# Crystals of space group I4/mmm and their calculated minimum optical phonon frequency and formation energy

For 15 crystals of space group I4/mmm, the minimum optical phonon frequency and formation energy given here were obtained from MACE-MPA-0 calculations carried out with MACE 0.3.16.

\begin{tabular}{lrr}
\hline
crystal & min. optical phonon at Γ (cm⁻¹) & formation energy (eV/atom) \\
\hline
RbFe2Bi2 & 38.80 & 0.166 \\
CoAuSn & 56.94 & 0.062 \\
GaPb2 & 27.93 & 0.046 \\
KFe2Sb2 & 72.31 & -0.047 \\
LiCd2P2 & -146.27 & -0.080 \\
V7Mn & 162.54 & -0.096 \\
SrFeSnBi & -50.15 & -0.098 \\
CuPt2 & 86.74 & -0.104 \\
Zn2Ni5Cu & 96.08 & -0.106 \\
Al2Mo & 169.42 & -0.113 \\
Zn4PbSe5 & -93.44 & -0.367 \\
Ti2VC3 & 224.84 & -0.747 \\
Zr3RuN4 & -82.95 & -1.232 \\
Zr2HfCN2 & 136.28 & -1.555 \\
Sc2SeO2 & 21.45 & -2.985 \\
\hline
\end{tabular}

Across these entries, the formation energy does not follow the minimum optical phonon frequency in any recognizable way. The minimum optical phonon frequency ranges from -146.27 cm⁻¹ for LiCd2P2 up to 224.84 cm⁻¹ for Ti2VC3. Any phonon frequency below zero in this table is an imaginary one, and it follows that the structure in question is not stable in its present form.